**Calculated mean nearest-neighbour distances: crystals that contain zirconium**

Below are mean nearest-neighbour distances for 11 crystals that contain zirconium. The values were computed with PET-OMAD-S, using UPET. Mean atomic mass is fixed by the formula and is not a calculated quantity.

| crystal | structure | mean atomic mass (u) | mean nearest-neighbour distance (Å) |
|---|---|---|---|
| Li2ZrN2 | P-3m1 | 27 | 2.103 |
| ZrHfMo4O16 | C2/m | 41 | 1.792 |
| SrZrO3 | R3m | 45 | 2.154 |
| BaCaZr2O6 | P4/mmm | 46 | 2.225 |
| Zr2HfNbO8 | P-4m2 | 48 | 2.052 |
| ZrC | P6_3/mmc | 52 | 2.237 |
| ZrNb2C3 | P-3m1 | 52 | 2.247 |
| ZrTiGe | Cmcm | 71 | 2.656 |
| ZrHfC2 | I4_1/amd | 73 | 2.311 |
| ZrTaV4 | Pmma | 79 | 2.627 |
| ZrHfSe4 | Cmmm | 98 | 2.614 |

Mean nearest-neighbour distance ranges from 1.792 Å for ZrHfMo4O16 to 2.656 Å for ZrTiGe. Mean nearest-neighbour distance and mean atomic mass tend to rise together: where mean nearest-neighbour distance is larger, mean atomic mass is mostly higher. SrZrO3 and Zr2HfNbO8 depart from this. The mean nearest-neighbour distance of SrZrO3 is larger (2.154 Å against 2.052 Å), but its mean atomic mass is lower (45 u against 48 u). A further exception is ZrTiGe. Its mean nearest-neighbour distance of 2.656 Å is larger than that of ZrHfSe4 (2.614 Å), but its mean atomic mass of 71 u is lower than the 98 u of ZrHfSe4.